Calculated surface energy relative to the bulk and H2, ionisation energy and minimum direct gap of films with (110) faces

Listed below are 9 films with (110) faces together with their surface energy relative to the bulk and H2, ionisation energy and minimum direct gap, as calculated with PBEsol in VASP.

| crystal | crystal structure | film | surface energy against bulk and H2 (J/m²) | ionisation energy (eV) | minimum direct gap (eV) |
|---|---|---|---|---|---|
| C(110) | diamond | 7.5 Å, H-capped | -0.794 | 3.2 | 2.176 |
| GeSn(110) | zinc blende | 10.8 Å, H-capped | 0.425 | 4.4 | 0.520 |
| Sn(110) | diamond | 11.6 Å, H-capped | 0.482 | 4.4 | 0.301 |
| SnC(110) | zinc blende | 8.9 Å, H-capped | -0.217 | 4.5 | 1.808 |
| Ge(110) | diamond | 6.0 Å, H-capped | 0.332 | 4.6 | 1.455 |
| SiGe(110) | zinc blende | 5.9 Å, H-capped | 0.239 | 4.7 | 1.446 |
| Si(110) | Ia-3 | 4.7 Å, H-capped | 0.134 | 5.0 | 2.030 |
| SiC(110) | zinc blende | 13.9 Å, H-capped | -0.031 | 5.1 | 1.625 |
| SiGe3(110) | C2/m | 3.8 Å, H-capped | 0.307 | 5.5 | 2.639 |

On the whole, the minimum direct gap is smaller in crystals whose surface energy relative to the bulk and H2 is higher, although not in every case. The tendency breaks down for SiGe3(110) and SnC(110): SiGe3(110) has the higher surface energy relative to the bulk and H2 of the two (0.307 J/m² against -0.217 J/m²), yet its minimum direct gap (2.639 eV) is larger than that of SnC(110) (1.808 eV). The surface energy relative to the bulk and H2 is highest for Sn(110) (0.482 J/m²) and lowest for C(110) (-0.794 J/m²).